## Table of volume per atom and density for crystals that contain chromium

Volume per atom and density, calculated with SevenNet-0 in SevenNet 0.13.0, for 9 crystals that contain chromium. Values are below. Mean atomic mass here is a formula value, not an output of the runs.

```
crystal     structure  mean atomic mass (u)  volume per atom (Å³)  density (g/cm³)
Cr3WN4          P-6m2                 49.48                   9.0             9.12
TiCrC2         P4/mmm                 30.97                   9.3             5.54
Nb2Cr2SiC3       P3m1                 44.24                  11.2             6.53
Cr3Si           Pm-3n                 46.02                  11.5             6.63
KCrS2            R-3m                 38.80                  20.7             3.11
V3Cr            Fm-3m                 51.21                  12.8             6.62
CrGaF5           Immm                 30.96                  13.6             3.79
CuCrO2           C2/m                 36.88                  11.5             5.33
CrMoO6           P4mm                 30.49                  14.9             3.40
```

Volume per atom and density tend to move in opposite directions here. There are exceptions. One case that does not fit: Cr3Si against TiCrC2. The volume per atom of Cr3Si is larger (11.5 Å³ against 9.3 Å³). Its density is higher (6.63 g/cm³ against 5.54 g/cm³). Density of Cr3Si is higher than that of TiCrC2. This is despite its larger volume per atom. The reason is mean atomic mass: 46.02 u for Cr3Si, 30.97 u for TiCrC2. Density is that mass divided by the volume per atom. The volume per atom of KCrS2 is the largest here, 20.7 Å³. That of Cr3WN4 is the smallest, 9.0 Å³.